For 9 films with (100) faces, the table gives the surface energy and mean nearest-neighbour distance that VASP 6.6.1 yields at the PBE level.

| crystal | crystal structure | film | surface energy (J/m²) | mean nearest-neighbour distance (Å) |
|---|---|---|---|---|
| ScB2N3(100) | C2/m | 15.9 Å | 0.25 | 1.5834 |
| TiWO4(100) | Imm2 | 8.0 Å | 0.60 | 1.8703 |
| HfO2(100) | P4_2/nmc | 21.6 Å | 0.90 | 2.0442 |
| KLi2PS4(100) | I-42m | 6.5 Å | 0.21 | 2.2783 |
| BaMnCoAs2(100) | I-4m2 | 6.0 Å | 0.93 | 2.5467 |
| CeAsS(100) | P4/nmm | 3.9 Å | 0.63 | 2.6554 |
| Pd2Rh(100) | C2/m | 20.2 Å | 1.70 | 2.7089 |
| Hf2Ag(100) | I4/mmm | 4.8 Å | 1.81 | 2.9077 |
| Zr2Zn(100) | I4/mmm | 6.6 Å | 1.68 | 2.9176 |

A larger mean nearest-neighbour distance tends to go with a higher surface energy in this set. An exception is KLi2PS4(100), whose mean nearest-neighbour distance of 2.2783 Å is larger than that of TiWO4(100) (1.8703 Å), while its surface energy, 0.21 J/m², is lower than that of TiWO4(100), 0.60 J/m².